For 8 crystals of space group I-4m2 that contain tellurium, the table gives the band gap, minimum optical phonon frequency and maximum zone-centre phonon frequency without LO shift, as calculated with PBEsol in VASP 6.6.1. No calculation is needed for the mean atomic mass, which follows from the formula.

| crystal | mean atomic mass (u) | band gap (eV) | min. optical phonon at Γ (cm⁻¹) | max. phonon at Γ, no LO shift (cm⁻¹) |
|---|---|---|---|---|
| Mg5Te3Se2 | 66.2 | 2.0 | 39 | 298.2 |
| LaAlTe3 | 109.7 | 0.0 | 15 | 297.7 |
| Mg2ZnTe3 | 82.8 | 1.8 | 44 | 292.6 |
| ZnCd2Te2S | 96.2 | 0.6 | 37 | 245.0 |
| Zn5Te3Se2 | 86.8 | 1.0 | 42 | 220.1 |
| Cd5Te3Se2 | 110.3 | 0.4 | 27 | 179.3 |
| Hg5Te3Se2 | 154.4 | 0.0 | 17 | 153.8 |
| TlAuTe2 | 164.1 | 0.0 | 40 | 138.5 |

Down the group, the band gap falls throughout: Zn5Te3Se2 1.0 eV, Cd5Te3Se2 0.4 eV, Hg5Te3Se2 0.0 eV. Crystals with a higher mean atomic mass mostly have a smaller band gap. This does not hold for Cd5Te3Se2 and LaAlTe3. The mean atomic mass of Cd5Te3Se2, 110.3 u, exceeds the 109.7 u of LaAlTe3, but the band gap of Cd5Te3Se2 is larger: 0.4 eV against 0.0 eV. As a rule, PBEsol gives band gaps that are smaller than measured ones.